Calculations with PBEsol, carried out in VASP, provided the Poisson's ratio, density, shear modulus and effective hole mass of the 11 crystals of space group P2/m given in the table.

```json
[
  {"crystal": "LuScIn2N4", "Poisson's ratio": 0.2676, "density (g/cm³)": 8.475, "shear modulus (GPa)": 103.71, "hole mass (mₑ)": 0.396},
  {"crystal": "Na4MgCdCl8", "Poisson's ratio": 0.3087, "density (g/cm³)": 2.697, "shear modulus (GPa)": 12.48, "hole mass (mₑ)": 1.528},
  {"crystal": "ScAlIn2N4", "Poisson's ratio": 0.2571, "density (g/cm³)": 6.622, "shear modulus (GPa)": 117.69, "hole mass (mₑ)": 0.450},
  {"crystal": "Mg4ZnCdO6", "Poisson's ratio": 0.2711, "density (g/cm³)": 5.101, "shear modulus (GPa)": 86.11, "hole mass (mₑ)": 1.082},
  {"crystal": "Mg4GeSnO8", "Poisson's ratio": 0.2384, "density (g/cm³)": 4.729, "shear modulus (GPa)": 90.70, "hole mass (mₑ)": 1.704},
  {"crystal": "FeSeS", "Poisson's ratio": 0.1979, "density (g/cm³)": 6.347, "shear modulus (GPa)": 112.92, "hole mass (mₑ)": 0.688},
  {"crystal": "CaY2Se4", "Poisson's ratio": 0.2274, "density (g/cm³)": 4.620, "shear modulus (GPa)": 29.66, "hole mass (mₑ)": 0.511},
  {"crystal": "KYSO", "Poisson's ratio": 0.2178, "density (g/cm³)": 3.392, "shear modulus (GPa)": 37.62, "hole mass (mₑ)": 0.523},
  {"crystal": "YScAlInN4", "Poisson's ratio": 0.2624, "density (g/cm³)": 5.958, "shear modulus (GPa)": 111.57, "hole mass (mₑ)": 0.813},
  {"crystal": "YScAlN3", "Poisson's ratio": 0.2463, "density (g/cm³)": 4.937, "shear modulus (GPa)": 123.66, "hole mass (mₑ)": 0.423},
  {"crystal": "GaInB2N4", "Poisson's ratio": 0.3759, "density (g/cm³)": 4.862, "shear modulus (GPa)": 42.41, "hole mass (mₑ)": 0.697}
]
```

The shear moduli and densities in the table are broadly correlated: crystals with a higher shear modulus mostly show a higher density. An exception to this trend is YScAlN3: its shear modulus is higher than that of LuScIn2N4 (123.66 GPa vs 103.71 GPa), yet its density is lower (4.937 g/cm³ vs 8.475 g/cm³). The shear modulus ranges from 12.48 GPa for Na4MgCdCl8 to 123.66 GPa for YScAlN3.